Calculated values of substitution energy, distance to the site's neighbours and change in volume per atom for aluminium-doped crystals

We calculated the substitution energy, distance to the site's neighbours and change in volume per atom of 10 aluminium-doped crystals with LDA, using VASP, and collect the results in the table below.

| crystal | crystal structure | defect | substitution energy (eV) | mean distance to neighbours (Å) | change in volume (%) |
|---|---|---|---|---|---|
| Mg5CdTe6 | C2 | Al-doped, cell of 36 atoms | 1.311 | 2.863 | -0.327 |
| Si11Ge | P3m1 | Al-doped, cell of 48 atoms | 0.725 | 2.403 | 0.277 |
| ZrHfS4 | P-3m1 | Al-doped, cell of 24 atoms | 3.021 | 2.426 | -2.463 |
| ZnBe4Pd | F-43m | Al-doped, cell of 24 atoms | -0.546 | 2.548 | 0.383 |
| Fe2SiO4 | spinel | Al-doped, cell of 28 atoms | -0.306 | 1.767 | 0.960 |
| Ge3Sn | Pmn2_1 | Al-doped, cell of 32 atoms | -0.019 | 2.460 | -1.411 |
| Si7Ge | R3m | Al-doped, cell of 32 atoms | 0.877 | 2.405 | 0.506 |
| Si3N4 | P6_3/m | Al-doped, cell of 28 atoms | 1.534 | 1.823 | 1.571 |
| Si3Ge5 | P3m1 | Al-doped, cell of 32 atoms | 0.392 | 2.418 | 0.250 |
| Ge3N4 | Fd-3m | Al-doped, cell of 28 atoms | -0.915 | 1.897 | 0.317 |

Values of the substitution energy span the interval between -0.915 eV, found for Al-doped Ge3N4, and 3.021 eV, found for Al-doped ZrHfS4. The change in volume per atom does not follow the substitution energy in any clear way across the table. Defect energies are reported for neutral defects, taking the pure elements as the source and sink of exchanged atoms.